### Longitudinal speed of sound, shear modulus and Poisson's ratio in a set of crystals that contain cadmium

This table gives calculated values of the longitudinal speed of sound, shear modulus and Poisson's ratio for 15 crystals that contain cadmium, with every calculation done in UPET at the PET-OMat-S level.

| crystal | longitudinal speed of sound (km/s) | shear modulus (GPa) | Poisson's ratio |
|---|---|---|---|
| CdBi2O6 (P-31m) | 4.178 | 34.4 | 0.33 |
| NbVZnCdO7 (P1) | 4.991 | 26.1 | 0.34 |
| Zn4CdSe3S2 (I-4m2) | 4.375 | 25.8 | 0.31 |
| ZnCdAs4 (F222) | 3.431 | 19.9 | 0.27 |
| Zn2Cd2Te3Se (Pmm2) | 3.438 | 17.9 | 0.31 |
| Cd6SeS5 (Cm) | 3.957 | 16.9 | 0.35 |
| Cd3NiS4 (Amm2) | 4.036 | 16.3 | 0.36 |
| CdHg5S6 (P31m) | 3.271 | 16.1 | 0.36 |
| MnCd3S4 (Amm2) | 4.188 | 16.0 | 0.37 |
| Cd4Hg2Se3S3 (P3m1) | 3.421 | 15.4 | 0.35 |
| Cd4Te2SeS (Pm) | 3.321 | 13.7 | 0.35 |
| MgCdHg3Te5 (Imm2) | 2.844 | 13.5 | 0.32 |
| MgCd5Te4Se2 (P3m1) | 3.262 | 13.3 | 0.34 |
| MnCd3Te4 (P-43m) | 3.139 | 11.8 | 0.36 |
| CdNiTe2 (Cm) | 2.991 | 7.5 | 0.42 |

Crystals with a higher shear modulus tend to have a higher longitudinal speed of sound as well, although this is a general tendency and not a strict rule. One exception can be seen when comparing ZnCdAs4 with MnCd3S4. Although ZnCdAs4 has the higher shear modulus (19.9 GPa against 16.0 GPa), its longitudinal speed of sound of 3.431 km/s is lower than that of MnCd3S4, which is 4.188 km/s.

The longitudinal speed of sound ranges from 2.844 km/s for MgCdHg3Te5, which has the lowest longitudinal speed of sound, up to 4.991 km/s for NbVZnCdO7, which has the highest longitudinal speed of sound. A mean longitudinal speed of sound of 3.166 km/s is found for the 6 crystals that contain tellurium, against 3.983 km/s for all the others.